## Calculated volume per atom, effective electron mass and formation energy of crystals that contain silver

Listed here are 15 crystals that contain silver together with their volume per atom, effective electron mass and formation energy, which were computed with PW91 using SIESTA 5.4.2. Unlike the other columns, the mean atomic mass is derived from the formula rather than calculated.

| crystal | structure | mean atomic mass (u) | volume per atom (Å³) | electron mass (mₑ) | formation energy (eV/atom) |
|---|---|---|---|---|---|
| AlGaAg2Te4 | I-4 | 102.9 | 31.982 | 0.07 | -0.30 |
| AlAgTe2 | I-42d | 97.5 | 31.785 | 0.11 | -0.35 |
| KAgBr2 | P-3m1 | 76.7 | 30.531 | 0.30 | -1.18 |
| CsAgCl2 | P-3m1 | 77.9 | 30.400 | 0.36 | -1.33 |
| RbAgCl2 | P-3m1 | 66.1 | 28.298 | 0.37 | -1.32 |
| KAgCl2 | P-3m1 | 54.5 | 26.483 | 0.39 | -1.33 |
| Na4AgCl5 | Immm | 37.7 | 22.711 | 0.43 | -1.80 |
| Ba2LiAgF6 | Fm-3m | 50.3 | 15.063 | 0.50 | -3.26 |
| InAgPt3O8 | R3m | 72.0 | 13.309 | 0.52 | -0.68 |
| K4AgCl5 | Immm | 44.2 | 29.291 | 0.56 | -1.93 |
| Li4AgCl5 | Immm | 31.3 | 18.280 | 0.56 | -1.79 |
| Rb4AgCl5 | Immm | 62.7 | 32.679 | 0.56 | -1.92 |
| TaNbAg2O6 | R3 | 58.6 | 12.506 | 0.68 | -2.03 |
| AlAgPt3O8 | R3m | 65.2 | 12.217 | 1.11 | -0.82 |
| ScAgPt3O8 | R3m | 66.6 | 12.873 | 1.42 | -1.06 |

Among the entries, AlGaAg2Te4 has the highest formation energy at -0.30 eV/atom, while Ba2LiAgF6 has the lowest, at -3.26 eV/atom. The formation energy and the mean atomic mass tend to rise together: where the formation energy is higher, the mean atomic mass is mostly higher too.

The tendency does not hold for every pair. AlAgPt3O8 has the higher formation energy (-0.82 eV/atom against -1.33 eV/atom for CsAgCl2), yet its mean atomic mass of 65.2 u is lower than that of CsAgCl2, at 77.9 u. The comparison of Li4AgCl5 with TaNbAg2O6 yields an exception too, because the formation energy of Li4AgCl5 is higher (-1.79 eV/atom against -2.03 eV/atom) and yet its mean atomic mass is lower, 31.3 u as opposed to 58.6 u for TaNbAg2O6. A mean formation energy of -0.49 eV/atom is found for the 3 crystals that contain aluminium, against -1.64 eV/atom for all other entries. PW91 usually gives volumes slightly larger than measured, and so densities slightly too low.